Listed here are the work function and surface energy of 10 films with (11-20) faces, each value calculated with PBEsol in GPAW 26.7.0.

```
crystal          crystal structure    film  work function (eV)  surface energy (J/m²)
NiSnSb2(11-20)                 R3m   4.2 Å               4.607                  0.599
Ba2SrSi6(11-20)              P-3m1   8.0 Å               3.343                  0.611
NaCoO2(11-20)                 R-3m   8.7 Å               3.320                  1.785
NbB2(11-20)                 P6/mmm  10.8 Å               4.868                  2.983
TlBiS2(11-20)                 R-3m   6.1 Å               4.188                  0.597
CoCuSbAs(11-20)               P3m1   5.7 Å               4.658                  1.161
CoNi(11-20)                WC type   4.9 Å               4.588                  2.907
CuAuSn2(11-20)               P-6m2   8.5 Å               4.520                  0.870
ScB2(11-20)                 P6/mmm  10.9 Å               3.744                  3.269
V2C(11-20)               CdI2 type   7.1 Å               3.668                  3.713
```

The work function ranges from 3.320 eV for NaCoO2(11-20) to 4.868 eV for NbB2(11-20). I see no clear relation between the surface energy and the work function in this table.